We calculated the formation energy and density of 14 crystals of four elements with SCAN, using VASP. The table collects the results.

```
crystal      structure  formation energy (eV/atom)  density (g/cm³)
La2LuYO6          P3m1                       -3.80             7.21
Sc5HfFeSb2        Amm2                       -0.53             6.10
Rb2PbPBr          Cmmm                       -0.71             4.22
TiAlCoPt          P4mm                       -0.84            10.16
CsInMo2O8        P-3m1                       -2.19             3.94
Sr2NiWO6         Fm-3m                       -2.68             6.99
Sr2TiSnO6        Fm-3m                       -3.02             5.74
Sr2SeSO6            Pm                       -2.30             4.34
SrTi2PbO6       P4/mmm                       -3.06             6.72
HfAl2PbO6       P4/mmm                       -2.82             8.92
Ca2MgPN         P4/mmm                       -1.11             2.67
W2Mo2Si5Ge3         Pm                       -0.24             9.15
In4BiSbP2         Pmm2                       -0.16             5.78
CsKB6H6          F-43m                       -0.35             2.05
```

The density and the formation energy vary here without any clear connection. The density ranges from 2.05 g/cm³ for CsKB6H6 up to 10.16 g/cm³ for TiAlCoPt.